### Table of change in volume per atom and distance to the site's neighbours for zinc-doped crystals

The table below lists the change in volume per atom and distance to the site's neighbours of 11 zinc-doped crystals, all calculated with SevenNet-0 in SevenNet.

| crystal | crystal structure | defect | change in volume (%) | mean distance to neighbours (Å) |
|---|---|---|---|---|
| ScAlIn2O6 | R3 | Zn-doped, cell of 40 atoms | 2.0 | 2.15 |
| Ti2GaN | P6_3/mmc | Zn-doped, cell of 32 atoms | -0.1 | 2.91 |
| In2CdO4 | spinel | Zn-doped, cell of 56 atoms | -0.8 | 2.18 |
| Sc3Al2N5 | R-3m | Zn-doped, cell of 40 atoms | 1.1 | 2.21 |
| Sc3In | Cu3Au type | Zn-doped, cell of 32 atoms | -0.9 | 3.16 |
| In2O3 | Pbca | Zn-doped, cell of 40 atoms | -0.8 | 2.19 |
| AlPd | P2_13 | Zn-doped, cell of 32 atoms | 0.1 | 2.67 |
| CdTe | wurtzite | Zn-doped, cell of 36 atoms | -1.1 | 2.71 |
| InCuO2 | R-3m | Zn-doped, cell of 28 atoms | -2.3 | 2.15 |
| ErYCu2 | Heusler | Zn-doped, cell of 32 atoms | 0.6 | 3.02 |
| Li4SiGeS6 | Cm | Zn-doped, cell of 36 atoms | -0.8 | 2.40 |

The change in volume per atom ranges from -2.3 % for Zn-doped InCuO2 up to 2.0 % for Zn-doped ScAlIn2O6. Knowing the change in volume per atom of a crystal here does not tell you much about its distance to the site's neighbours, since the two are not related in any obvious way.